Calculated formation energy and net spin moment per atom for crystals of two elements

The following table contains calculated values: the formation energy and net spin moment per atom of 7 crystals of two elements, obtained with r2SCAN in GPAW. The column with the mean atomic mass requires no calculation, since it is determined by the formula alone.

| crystal | structure | formation energy (eV/atom) | net moment per atom (μB) | mean atomic mass (u) |
|---|---|---|---|---|
| CdCo | P6/mmm | 0.256 | 0.73 | 85.7 |
| Mn3Pb | Cu3Au type | 0.196 | 2.98 | 93.0 |
| YNi3 | R-3m | -0.363 | 0.17 | 66.2 |
| CoS2 | Pa-3 | -0.504 | 0.33 | 41.0 |
| CrBr2 | rutile | -1.129 | 1.33 | 70.6 |
| FeF2 | P4_2/mnm | -2.327 | 0.00 | 31.3 |
| VO2 | P2_1/c | -2.510 | 0.33 | 27.6 |

Of the crystals listed, CdCo has the highest formation energy, 0.256 eV/atom, and VO2 the lowest, -2.510 eV/atom. As the mean atomic mass increases, the formation energy mostly increases too. An exception is Mn3Pb. Its mean atomic mass of 93.0 u exceeds the 85.7 u of CdCo, but its formation energy, 0.196 eV/atom, is lower than that of CdCo, 0.256 eV/atom.